Density, volume per atom and formation energy in a set of crystals of space group Cmmm

Listed here are 11 crystals of space group Cmmm with their density, volume per atom and formation energy, calculated at the MACE-MPA-0 level using MACE. Unlike the other columns, the mean atomic mass was not calculated but derived from the formula of each crystal.

| crystal | mean atomic mass (u) | density (g/cm³) | volume per atom (Å³) | formation energy (eV/atom) |
|---|---|---|---|---|
| PtOsO4 | 74.88 | 11.1 | 11.17 | −0.877 |
| MgPt3O6 | 70.55 | 10.1 | 11.57 | −1.113 |
| Zr2InNiAu | 110.59 | 9.5 | 19.24 | −0.523 |
| MnMo | 75.44 | 9.1 | 13.75 | 0.089 |
| MnFe2Ni9 | 57.91 | 8.5 | 11.25 | −0.105 |
| ZrV3N4 | 37.51 | 6.5 | 9.52 | −1.142 |
| ZrTi3N4 | 36.36 | 5.9 | 10.28 | −1.719 |
| YScGa2N4 | 41.17 | 5.8 | 11.76 | −0.803 |
| Ba4CaZr5O15 | 51.42 | 5.6 | 15.21 | −3.348 |
| NaLaTi2O6 | 35.36 | 4.9 | 11.87 | −3.180 |
| ZrTiSe2S2 | 60.19 | 4.4 | 22.88 | −1.164 |

- At 0.089 eV/atom, the formation energy of MnMo is the highest in the set. The lowest formation energy belongs to Ba4CaZr5O15, with −3.348 eV/atom.
- As a tendency, the mean atomic mass and the formation energy rise together: the crystals whose mean atomic mass is higher are mostly those whose formation energy is higher.
- PtOsO4 does not fit this tendency: its mean atomic mass is higher than that of MnFe2Ni9 (74.88 u against 57.91 u), yet its formation energy is lower (−0.877 eV/atom against −0.105 eV/atom).
- The mean formation energy is −2.130 eV/atom for the 4 crystals that contain oxygen and −0.767 eV/atom for the others.